The table below holds calculated values of ionisation energy, electron affinity and band gap for 12 films that contain strontium. All of them come from r2SCAN runs in VASP 6.6.1. All structures were relaxed with PBEsol before these calculations.

| crystal | crystal structure | film | ionisation energy (eV) | electron affinity (eV) | band gap (eV) |
|---|---|---|---|---|---|
| SrCd2Sb2(11-20) | P-3m1 | 4.7 Å | 4.6 | 3.05 | 1.538 |
| SrZrO3(100) | Pnma | 11.6 Å | 6.1 | 1.99 | 4.138 |
| SrS(001) | rock salt | 14.9 Å | 4.7 | 1.91 | 2.840 |
| Sr2ZnWO6(010) | P2_1/c | 5.6 Å | 5.4 | 1.94 | 3.468 |
| SrZn2Sb2(11-20) | P-3m1 | 4.5 Å | 4.4 | 2.93 | 1.459 |
| BaSrCl4(101) | P4/mmm | 8.2 Å | 7.4 | 1.46 | 5.932 |
| SrF2(111) | – | 10 Å, F at the surface | 8.2 | 0.87 | 7.283 |
| SrHfO3(100) | I4/mcm | 5.7 Å | 5.5 | 1.31 | 4.239 |
| SrAl2Si2(11-20) | P-3m1 | 12.5 Å | 3.6 | 3.37 | 0.275 |
| SrCa4S5(11-20) | R-3m | 4.0 Å | 5.1 | 1.71 | 3.341 |
| BaSrTiO4(100) | I4mm | 9.8 Å | 3.9 | 1.82 | 2.073 |
| SrO(110) | rock salt | 9.1 Å | 3.1 | 1.08 | 2.057 |

In most pairs of crystals, the one with the larger band gap also has the higher ionisation energy. BaSrTiO4(100) breaks the pattern relative to SrCd2Sb2(11-20). Its band gap is larger (2.073 eV against 1.538 eV), and still its ionisation energy is lower (3.9 eV against 4.6 eV). The band gap peaks at 7.283 eV for SrF2(111) and bottoms out at 0.275 eV for SrAl2Si2(11-20).